This entry collects calculated values of the effective electron mass, longitudinal speed of sound and Young's modulus for 12 crystals of space group Pnma. All calculations were carried out in the unnamed code at the PBEsol level.

```
crystal	electron mass (mₑ)	longitudinal speed of sound (km/s)	Young's modulus (GPa)
ScTa3O9	1.09	5.56	215.9
Ba2SiO4	0.55	4.70	88.3
LaLuSe3	0.94	3.75	72.0
ZrO2	1.04	6.78	67.2
TiO2	2.42	6.26	66.5
Ca3GeS	1.04	5.13	57.1
LaInSe3	0.34	3.66	55.5
TlAgSe	0.18	2.80	39.4
Bi2SeS2	0.30	2.76	36.9
SnSeO4	0.93	2.79	28.3
CsSnCl3	0.84	2.68	20.3
Na2HIO	0.39	2.68	13.6
```

In general, a higher longitudinal speed of sound goes together with a higher Young's modulus in this set, although the relation is not strict. An exception is TiO2 compared with Ba2SiO4: its longitudinal speed of sound is higher, 6.26 km/s against 4.70 km/s, yet its Young's modulus, 66.5 GPa, is lower than the 88.3 GPa of Ba2SiO4. Of all entries, the Young's modulus is highest for ScTa3O9 and lowest for Na2HIO, the values being 215.9 GPa and 13.6 GPa respectively.